Crystals that contain lanthanum compared by band gap and reflectance at 589 nm

Computed with r2SCAN (VASP): band gap and reflectance at 589 nm for 9 crystals that contain lanthanum.

```
crystal,structure,band gap (eV),reflectance at 589 nm (%)
LaTeO,Cmce,0.00,37.1
LaTaSn2O6,Fm-3m,1.60,25.1
LaInO3,cubic perovskite,2.42,15.4
LaAl2BiO6,P-3m1,2.61,13.6
La2AlGaO6,R-3,4.77,13.1
La2AlInO6,R-3,4.90,13.0
LaAlO3,R-3c,4.40,12.8
LaScAl2O6,P-3m1,4.03,11.3
LaYAl2O6,P-3m1,4.15,10.4
```

The highest reflectance at 589 nm belongs to LaTeO (37.1 %) and the lowest to LaYAl2O6 (10.4 %). The band gap and the reflectance at 589 nm tend to move in opposite directions: larger band gap, lower reflectance at 589 nm. La2AlGaO6 breaks the pattern relative to LaScAl2O6, with a larger band gap (4.77 eV vs 4.03 eV) but a higher reflectance at 589 nm (13.1 % vs 11.3 %). For the 6 entries that contain aluminium, the reflectance at 589 nm averages 12.4 %. The remaining ones average 25.9 %.

Keep in mind that this type of calculation doesn't establish that every crystal listed can be made. Some are hypothetical.